## Calculated lattice parameter a, minimum optical phonon frequency, entropy at 298 K and Poisson's ratio of crystals of space group Pm-3n

Calculated lattice parameter a, minimum optical phonon frequency, entropy at 298 K and Poisson's ratio are given below for 15 crystals of space group Pm-3n. All values were obtained with PET-OMAD-S using UPET.

| crystal | a (Å) | min. optical phonon at Γ (cm⁻¹) | entropy at 298 K (J/(K·mol of atoms)) | Poisson's ratio |
|---|---|---|---|---|
| V3Ir | 4.727 | 130.75 | 27 | 0.2959 |
| V3Au | 4.805 | 85.77 | 31 | 0.3403 |
| V3Si | 4.644 | 188.24 | 23 | 0.3018 |
| V3Pt | 4.753 | 111.35 | 29 | 0.3041 |
| Zr3Au | 5.445 | 89.37 | 39 | 0.2815 |
| Nb3Ir | 5.114 | 107.45 | 36 | 0.3180 |
| Al3Pt | 4.941 | 96.10 | 33 | 0.3104 |
| Cr3Si | 4.465 | 216.03 | 20 | 0.2359 |
| Mo3Si | 4.860 | 148.56 | 24 | 0.2669 |
| Nb3Sb | 5.239 | 107.96 | 33 | 0.2857 |
| Nb3Os | 5.118 | 123.62 | 34 | 0.3081 |
| Hf3Ge | 5.377 | 68.34 | 43 | 0.3031 |
| W3Si | 4.902 | 106.54 | 30 | 0.2946 |
| Ti3Sb | 5.152 | 93.30 | 32 | 0.3533 |
| Cr3Sn | 4.729 | 105.13 | 26 | 0.2972 |

On the whole, the entropy at 298 K tends to be higher where the lattice parameter a is larger. Nb3Sb does not follow this pattern: its lattice parameter a is larger than that of Nb3Ir (5.239 Å against 5.114 Å), yet its entropy at 298 K is lower (33 J/(K·mol of atoms) against 36 J/(K·mol of atoms)). Another exception is Mo3Si, whose lattice parameter a of 4.860 Å is larger than the 4.727 Å of V3Ir, while its entropy at 298 K of 24 J/(K·mol of atoms) is nonetheless lower than that of V3Ir, which is 27 J/(K·mol of atoms). Of the crystals listed, Zr3Au has the largest lattice parameter a (5.445 Å) and Cr3Si the smallest (4.465 Å).